## Crystals of space group R-3m: calculated volume per atom, minimum direct gap and basal-plane phonon-limited electron mobility at 300 K

The following values of volume per atom, minimum direct gap and basal-plane phonon-limited electron mobility at 300 K were obtained from r2SCAN calculations in VASP for 19 crystals of space group R-3m. Mobilities combine HSE06 bands (VASP) with GGA electron–phonon couplings (Quantum ESPRESSO).

```
crystal	volume per atom (Å³)	minimum direct gap (eV)	basal-plane phonon-limited electron mobility at 300 K (cm²/(V s))
MgZrN2	11.445	2.5	282.6
GaAl3N4	8.514	4.6	476.7
MgHgO2	13.357	2.8	168.6
Sc3GaN4	10.948	2.0	471.4
AlAgS2	19.581	2.6	213.7
LiInSe2	21.592	1.5	79.3
SrPbTe2	36.577	2.0	198.5
Mg2SeS	18.926	3.4	140.3
Sr2TeSe	34.224	2.8	56.7
BAs	13.876	2.3	861.8
CaZn3O4	10.685	2.3	232.0
Sr2SeS	29.262	3.2	50.5
Ca2TeSe	29.313	2.9	76.7
InAuS2	23.848	1.5	213.3
Mg2TeS	21.741	1.7	168.2
Ca2SeS	24.689	3.4	71.0
MgHfN2	11.121	2.8	288.1
Ca2TeS	27.630	2.7	75.5
Mg2TeSe	23.276	1.9	178.1
```

- As a general tendency, the basal-plane phonon-limited electron mobility at 300 K is lower where the volume per atom is larger.
- An exception is found in SrPbTe2 and LiInSe2: although the volume per atom of SrPbTe2 is larger (36.577 Å³ against 21.592 Å³), its basal-plane phonon-limited electron mobility at 300 K is higher than that of LiInSe2 (198.5 cm²/(V s) against 79.3 cm²/(V s)).
- The series Mg2TeSe 178.1 cm²/(V s), Ca2TeSe 76.7 cm²/(V s), Sr2TeSe 56.7 cm²/(V s) exchanges one element for the next heavier member of its group. At each step, the basal-plane phonon-limited electron mobility at 300 K becomes smaller.